**Minimum direct gap, electron affinity and ionisation energy calculated for films that contain calcium**

We report here the minimum direct gap, electron affinity and ionisation energy of 10 films that contain calcium, as calculated at the HSE06@PBE level in GPAW. The geometries were taken from earlier relaxations performed with PBE.

```
crystal            crystal structure    film  minimum direct gap (eV)  electron affinity (eV)  ionisation energy (eV)
CaHF(110)               half-Heusler  11.6 Å                      5.3                     0.8                    5.71
CaClF(11-20)                P6_3/mmc   7.8 Å                      6.8                     1.4                    8.29
KCaCO3F(11-20)                 P-6m2   7.7 Å                      5.5                     1.6                    7.08
Ca3BN3(110)                   P4/mmm   7.6 Å                      1.9                     1.8                    3.68
CaSe(001)                  rock salt  14.9 Å                      3.3                     2.1                    5.39
Ca2NF(11-20)                    R-3m   5.3 Å                      1.3                     2.2                    3.42
CaLiAs(10-10)                  P-62m   6.2 Å                      1.1                     2.4                    3.45
Ca4AsPI2(010)                   C2/m   6.5 Å                      1.4                     2.5                    3.89
Ca2Zn2SeS3(11-20)               P3m1   4.2 Å                      3.7                     2.6                    6.34
CaCd2As2(11-20)                P-3m1   8.9 Å                      0.9                     3.7                    4.56
```

In general, the minimum direct gap tends to be smaller where the electron affinity is larger. The comparison of Ca2Zn2SeS3(11-20) with Ca2NF(11-20) runs counter to this trend. Although Ca2Zn2SeS3(11-20) has the larger electron affinity of the two (2.6 eV against 2.2 eV), its minimum direct gap is larger (3.7 eV against 1.3 eV). Crystals that contain arsenic, of which there are 3, show a mean electron affinity of 2.9 eV, against 1.8 eV for the rest of the table. Values of the electron affinity range from 0.8 eV for CaHF(110) to 3.7 eV for CaCd2As2(11-20).